This table collects calculated bulk modulus, minimum optical phonon frequency and volume per atom for 7 crystals of space group Pnnm. The method throughout is PET-OMat-S, and the program is UPET. The mean atomic mass listed here follows from the formula alone and is not an output of the calculations.

```
crystal  mean atomic mass (u)  bulk modulus (GPa)  min. optical phonon at Γ (cm⁻¹)  volume per atom (Å³)
CrGeTe2                  95.0               46.79                              −28                  25.9
NiPb2                   157.7               49.36                               36                  24.1
Ag2B                     75.5               99.29                               38                  15.7
CuPtSn2                 124.0              107.52                               45                  20.0
CuPtGe2                 101.0              124.57                               47                  16.8
CuAuSn2                 124.5               75.02                               51                  21.8
WP2O8                    34.0              101.12                               62                  14.1
```

- Broadly, the bulk modulus moves against the volume per atom: a larger volume per atom mostly goes with a lower bulk modulus.
- One exception is CuPtSn2. Its volume per atom is larger than that of Ag2B (20.0 Å³ against 15.7 Å³), yet its bulk modulus is higher (107.52 GPa against 99.29 GPa).
- CuPtGe2 and WP2O8 likewise go against the tendency. Of the two, CuPtGe2 has the larger volume per atom (16.8 Å³, compared with 14.1 Å³ for WP2O8), and still its bulk modulus of 124.57 GPa is higher than the 101.12 GPa of WP2O8.
- For the 3 crystals that contain copper, the mean bulk modulus comes to 102.37 GPa. The remaining crystals give a mean of 74.14 GPa.

Where the table below lists a negative phonon frequency, read it as an imaginary frequency. The structure in that row is therefore not stable in this form.